We calculated the bulk modulus, mean nearest-neighbour distance and shear modulus of 9 crystals that contain aluminium with PBEsol in Quantum ESPRESSO 7.5, and the table collects the results.

```
crystal       structure  bulk modulus (GPa)  mean nearest-neighbour distance (Å)  shear modulus (GPa)
NbAlO4             P2/c                 210                                 1.89                   91
Al2InSi3C3N3       P31m                 198                                 1.87                  128
MgAl2O4          spinel                 190                                 1.93                   98
YAlIn2N4             Pm                 139                                 2.04                   47
Al2GaP2N          I-4m2                 109                                 2.16                   58
Al6P5N             P31m                  98                                 2.17                   50
AlGaInP3           P3m1                  78                                 2.39                   42
La3AlN            Pm-3m                  72                                 2.72                   46
GaAl3As4          P-43m                  72                                 2.46                   40
```

The bulk modulus and the mean nearest-neighbour distance tend to move in opposite directions: a higher bulk modulus usually means a smaller mean nearest-neighbour distance. For NbAlO4 and Al2InSi3C3N3, the bulk modulus is 210 GPa and 198 GPa, and the mean nearest-neighbour distance is 1.89 Å and 1.87 Å. Here the crystal with the higher bulk modulus has the larger mean nearest-neighbour distance, against the tendency. La3AlN has the largest mean nearest-neighbour distance in the table, 2.72 Å, and Al2InSi3C3N3 the smallest, 1.87 Å.